Bulk modulus and mean nearest-neighbour distance of crystals that contain gallium: calculated values

For 12 crystals that contain gallium, I calculated the bulk modulus and mean nearest-neighbour distance with SevenNet-0 in SevenNet 0.13.0. The results are in the table below. Unlike the other columns, the mean atomic mass is taken from the formula rather than from the calculations.

```
crystal,mean atomic mass (u),bulk modulus (GPa),mean nearest-neighbour distance (Å)
Zn2Al3GaO8 (Cm),29,175.81,1.917
Al10GaInP6N6 (P1),30,93.77,2.068
GaN (rock salt),42,244.01,2.139
KNaGa2O4 (P-1),33,113.45,2.148
Ga5SbP4 (I-4m2),59,65.51,2.409
Al3GaCd4As4S4 (R3m),64,54.70,2.416
Ga2AsP (P-4m2),61,68.07,2.416
AlGa4As5 (Imm2),68,59.97,2.483
AlGa4SbAs4 (R3m),73,53.19,2.497
AlGaInSb3 (P3m1),96,41.25,2.724
GaIn2Sb3 (Imm2),111,37.32,2.764
GaInSb2 (C2/m),107,39.25,2.900
```

The highest bulk modulus belongs to GaN (244.01 GPa), and the lowest bulk modulus to GaIn2Sb3 (37.32 GPa). There is a general tendency for the bulk modulus to be lower where the mean atomic mass is higher. This does not hold for GaN and Al10GaInP6N6. The mean atomic mass of GaN is higher, at 42 u against 30 u, but its bulk modulus is higher, at 244.01 GPa against 93.77 GPa.